### Calculated density, minimum direct gap, mean nearest-neighbour distance and formation energy of crystals that contain silicon

The table lists the density, minimum direct gap, mean nearest-neighbour distance and formation energy of 15 crystals that contain silicon, calculated with optB86b-vdW in VASP.

```
crystal     structure  density (g/cm³)  minimum direct gap (eV)  mean nearest-neighbour distance (Å)  formation energy (eV/atom)
SiSn3C4         P-43m             6.12                    1.692                                 2.03                      0.5343
Si5Sn3             Pm             4.07                    0.323                                 2.45                      0.1204
SiGe         wurtzite             3.81                    0.392                                 2.42                      0.0520
SiGe             Imm2             3.81                    1.116                                 2.39                      0.0246
Si5Ge3             Pm             3.50                    0.724                                 2.38                      0.0144
ZrSiC2         P6_3mc             4.47                    0.898                                 1.98                     -0.0199
HfSiC2         P6_3mc             7.29                    1.041                                 1.97                     -0.0704
CdSiAsP    I2_12_12_1             4.49                    1.084                                 2.38                     -0.1290
HfSiC2           P3m1             7.28                    0.924                                 1.98                     -0.1352
ZnSiAsP    I2_12_12_1             4.05                    1.233                                 2.33                     -0.2292
MgSiAsP    I2_12_12_1             2.95                    1.242                                 2.37                     -0.3674
Li2SiN2        I4/mmm             1.68                    1.672                                 1.79                     -0.4754
ZrSiO4           R-3m             5.33                    1.536                                 1.96                     -2.6504
Zr2SiGeO8        Cmm2             5.27                    2.470                                 1.89                     -2.8726
Hf2SiGeO8        Cmm2             7.63                    2.633                                 1.88                     -2.9474
```

The largest minimum direct gap belongs to Hf2SiGeO8 and the smallest minimum direct gap to Si5Sn3. Minimum direct gap and mean nearest-neighbour distance mostly move in opposite directions in this set. SiGe (Imm2) has a larger minimum direct gap than ZrSiC2, 1.116 eV against 0.898 eV, but a larger mean nearest-neighbour distance, 2.39 Å against 1.98 Å. This runs against the trend.